Using VASP, we computed the electron affinity and ionisation energy of 9 films that contain oxygen at the LDA level. The results are listed in the table. Structural relaxation had been carried out separately with PBE before the properties were computed.

| crystal | crystal structure | film | electron affinity (eV) | ionisation energy (eV) |
|---|---|---|---|---|
| SiGeO4(110) | C222_1 | 15.2 Å | 4.8 | 8.56 |
| HfO2(100) | Pca2_1 | 5.3 Å | 3.8 | 7.63 |
| MgGeO3(001) | C2/m | 11.8 Å | 4.9 | 7.33 |
| AlGaO3(0001) | R-3 | 13.4 Å | 3.5 | 6.94 |
| Ge2N2O(010) | Cmc2_1 | 8.8 Å | 5.3 | 6.89 |
| ZrHfO4(010) | P2_1/m | 7.2 Å | 2.9 | 6.33 |
| NaAuO2(100) | C2/m | 8.9 Å | 5.1 | 5.84 |
| Cu2O(111) | Pn-3m | 7.5 Å | 4.7 | 5.27 |
| CuBiTeO(100) | P4/nmm | 8.1 Å | 4.0 | 4.14 |

Of all entries, the ionisation energy is highest for SiGeO4(110), at 8.56 eV, and lowest for CuBiTeO(100), at 4.14 eV. No systematic correlation between the electron affinity and the ionisation energy is apparent in these data. The mean ionisation energy is 7.59 eV among the 3 crystals that contain germanium and 6.03 eV among the remaining ones.